For 10 point defects in crystals that contain oxygen we calculated maximum atomic spin moment and maximum gap near the Fermi level with LDA, using GPAW, and collected the results in the table. These calculations start from structures that had already been relaxed with PBE.

```
crystal    crystal structure                        defect  max. spin moment of an atom (μB)  max. gap near the Fermi level (eV)
Si2GeO6                   C2                        25% Al                              0.15                                 4.0
ZnGa2O4               spinel                       6.25% N                              0.21                                 1.6
Na3BrO                 Pm-3m                         25% S                              0.18                                 2.0
MgO2                    Pa-3                      12.5% Cl                              0.35                                 2.3
Ca2SiCO6                 R32                        25% Na                              0.13                                 3.6
Sr2LaFeO6                R-3    Ba-doped, cell of 30 atoms                              2.41                                 0.5
SiO2                P4_12_12                        25% Sb                              0.18                                 3.4
BiSbO4                  C2/c                        25% Pb                              0.19                                 1.9
TiO2                   Fd-3m  Ti vacancy, cell of 23 atoms                              0.49                                 2.8
BPO4                     I-4    Sn-doped, cell of 30 atoms                              0.10                                 4.2
```

The largest maximum atomic spin moment in the table belongs to Ba-doped Sr2LaFeO6, at 2.41 μB. At the other end is Sn-doped BPO4, with 0.10 μB. In most pairs, the crystal with the larger maximum atomic spin moment has the smaller maximum gap near the Fermi level. An exception appears with the Ti vacancy in TiO2 (maximum atomic spin moment 0.49 μB, maximum gap near the Fermi level 2.8 eV) and BiSbO4 with 25% Pb (maximum atomic spin moment 0.19 μB, maximum gap near the Fermi level 1.9 eV): the crystal with the larger maximum atomic spin moment, the Ti vacancy in TiO2, has the larger maximum gap near the Fermi level.